Listed here are the formation energy, density, net spin moment per atom and mean nearest-neighbour distance of 8 crystals that contain oxygen. Each value was computed with r2SCAN in VASP 6.6.1.

```
crystal	formation energy (eV/atom)	density (g/cm³)	net moment per atom (μB)	mean nearest-neighbour distance (Å)
SrNi2O6 (P-31m)	-1.189	4.54	0.222	1.9056
ZrRuPb2O6 (P4/mmm)	-1.915	8.67	0.215	2.1690
MgMn2O4 (I4_1/a)	-2.376	4.36	1.143	1.9392
Sr3Mn2O8 (R-3m)	-2.562	4.65	0.308	1.8712
V3WO8 (Cmmm)	-2.603	6.21	0.417	1.9242
V2O3 (R-3c)	-2.679	4.95	0.800	1.9730
Ba2LuRuO6 (Fm-3m)	-2.798	7.53	0.300	2.1787
Nd2NiO4 (I4/mmm)	-2.841	7.57	0.868	2.1464
```

The density and the mean nearest-neighbour distance tend to go together. A higher density usually comes with a larger mean nearest-neighbour distance. Compare Sr3Mn2O8 and MgMn2O4. The density is higher for Sr3Mn2O8 (4.65 g/cm³) than for MgMn2O4 (4.36 g/cm³). The mean nearest-neighbour distance is smaller for Sr3Mn2O8 (1.8712 Å) than for MgMn2O4 (1.9392 Å).